## Computed change in volume per atom and distance to the site's neighbours for point defects in crystals that contain carbon

We calculate the change in volume per atom and distance to the site's neighbours of 7 point defects in crystals that contain carbon with GFN1-xTB, using tblite, and collect the results in the table below.

| crystal | crystal structure | defect | change in volume (%) | mean distance to neighbours (Å) |
|---|---|---|---|---|
| VC | rock salt | Nb-doped, cell of 32 atoms | -1.9 | 2.1239 |
| Ti3CN2 | P-3m1 | 8.33% Hf | 1.2 | 2.2078 |
| C | P6_3/mmc | 6.25% Co | 4.1 | 1.7026 |
| Si3C | P-4m2 | 3.33% P, +1.2% biaxial strain in the (001) plane | -0.6 | 2.2941 |
| SiGe6C | P3m1 | Sn-doped, cell of 32 atoms | 0.8 | 2.5794 |
| Si4SnC5 | P3m1 | Ge-doped, cell of 30 atoms | 0.5 | 2.0304 |
| Si4Ge3C | P-43m | Mg-doped, cell of 32 atoms | 0.3 | 2.1961 |

The largest distance to the site's neighbours belongs to Sn-doped SiGe6C, with 2.5794 Å. At the other end, the distance to the site's neighbours of C with 6.25% Co is smallest, with 1.7026 Å. No consistent trend links the change in volume per atom to the distance to the site's neighbours among the crystals listed.